## Crystals of space group R-3m, calculated elastic constant C13 and bulk modulus

The following values of elastic constant C13 and bulk modulus were calculated for 12 crystals of space group R-3m with PET-MAD-S 1.6, using UPET 0.3.1.

```
crystal	C13 (GPa)	bulk modulus (GPa)
NaYS2	24.11	49
AgHF2	52.81	46
RbClF2	16.20	25
Si2CN	49.38	225
ScHfN2	122.49	221
PtPb3S8	22.14	38
In2TeS	35.49	49
AlGaAu	69.44	96
Hf2Ta3C5	166.60	246
ScZrN2	116.37	212
RbTe2Se6	15.74	22
SnPb6S7	44.72	56
```

In most cases, a higher elastic constant C13 goes with a higher bulk modulus. AgHF2 and SnPb6S7 run against this tendency: AgHF2 has the higher elastic constant C13 (52.81 GPa against 44.72 GPa), yet its bulk modulus is lower (46 GPa against 56 GPa). The mean elastic constant C13 is 96.08 GPa among the 3 crystals that contain nitrogen and 49.69 GPa among the others. Of the crystals listed, Hf2Ta3C5 has the highest elastic constant C13 (166.60 GPa) and RbTe2Se6 the lowest elastic constant C13 (15.74 GPa).